### The band gap, ionisation energy, mean nearest-neighbour distance and surface energy of films with (110) faces that contain nitrogen

This table gives calculated values of the band gap, ionisation energy, mean nearest-neighbour distance and surface energy for 8 films with (110) faces that contain nitrogen, with every calculation done in VASP at the PBEsol level.

\begin{tabular}{lrrrrrr}
\hline
crystal & crystal structure & film & band gap (eV) & ionisation energy (eV) & mean nearest-neighbour distance (Å) & surface energy (J/m²) \\
\hline
BC2N(110) & P222\_1 & 12.8 Å & 0.3 & 5.550 & 1.50 & 3.4 \\
BN(110) & zinc blende & 11.5 Å & 2.4 & 6.710 & 1.53 & 3.2 \\
AlN(110) & zinc blende & 7.7 Å & 2.3 & 5.528 & 1.84 & 2.4 \\
MgSiN2(110) & I-42d & 9.8 Å & 2.6 & 5.363 & 1.80 & 2.2 \\
CaGeN2(110) & I-42d & 3.8 Å & 1.6 & 4.395 & 1.91 & 1.4 \\
Sc4InN5(110) & I4/mmm & 6.8 Å & 0.9 & 3.857 & 2.19 & 1.2 \\
Y2Sc3N5(110) & I4/mmm & 4.7 Å & 0.4 & 3.031 & 2.16 & 1.1 \\
Li4PC2N3(110) & Amm2 & 8.0 Å & 3.0 & 4.917 & 1.59 & 0.1 \\
\hline
\end{tabular}

Of all the crystals in the table, Li4PC2N3(110) has the largest band gap at 3.0 eV, while BC2N(110) has the smallest band gap at 0.3 eV. Comparing the band gap with the surface energy, no clear relation between the two can be seen for these crystals.